Calculated formation energy, density and mean nearest-neighbour distance for crystals that contain bismuth

Below are formation energy, density and mean nearest-neighbour distance of 17 crystals that contain bismuth. None of the values is measured. They were computed in VASP with PBEsol. Mean atomic mass is derived from the formula. It is not an output of the calculations.

```
crystal,formation energy (eV/atom),density (g/cm³),mean atomic mass (u),mean nearest-neighbour distance (Å)
Cs2CuBiCl6 (P4/mmm),-1.2862,4.3,75.1,2.7311
Al3BiAsP (Imm2),-0.2296,4.4,66.0,2.4832
K2AuBiI6 (Fm-3m),-0.8708,5.0,124.6,3.1556
BaBi2Cl8 (C2/m),-1.4307,5.0,76.3,2.8507
GaIn3BiP3 (Pmm2),-0.1057,5.6,89.5,2.5180
BaCa2Bi2 (Cmc2_1),-0.9351,5.8,127.1,3.2349
Ga2InBiSb2 (P3m1),-0.0365,6.2,117.8,2.6877
NbBiO4 (I4_1/amd),-2.1116,6.5,61.0,1.9323
GaBiSbP (Pmm2),0.1010,6.7,107.9,2.6111
LaSc2BiO6 (R32),-3.0036,6.8,53.4,2.1302
ScIn2BiO6 (P-3m1),-1.9425,6.9,58.0,2.1431
BiAsO4 (P2_1/c),-1.3859,7.2,58.0,1.8196
YScBi2O6 (R3),-2.4080,7.4,64.8,2.1820
MgPbBi2 (P4/mmm),-0.0522,9.5,162.4,3.2673
CdPbBi2 (P-4m2),0.0552,10.5,184.4,3.2215
InNi2AuBi (P3m1),-0.0767,11.9,127.6,2.6181
NiReBi (half-Heusler),0.9886,13.8,151.3,2.6110
```

MgPbBi2 has the largest mean nearest-neighbour distance in the table: 3.2673 Å. BiAsO4 has the smallest: 1.8196 Å. Sorting by mean nearest-neighbour distance roughly sorts by mean atomic mass too. The crystals with a larger mean nearest-neighbour distance mostly show a higher mean atomic mass. BaBi2Cl8 goes against this trend. Its mean nearest-neighbour distance is larger than that of NiReBi, 2.8507 Å against 2.6110 Å. Yet its mean atomic mass is lower, 76.3 u against 151.3 u. BaCa2Bi2 and CdPbBi2 have nearly the same mean nearest-neighbour distance: 3.2349 Å and 3.2215 Å. Their mean atomic masses differ clearly: 127.1 u and 184.4 u.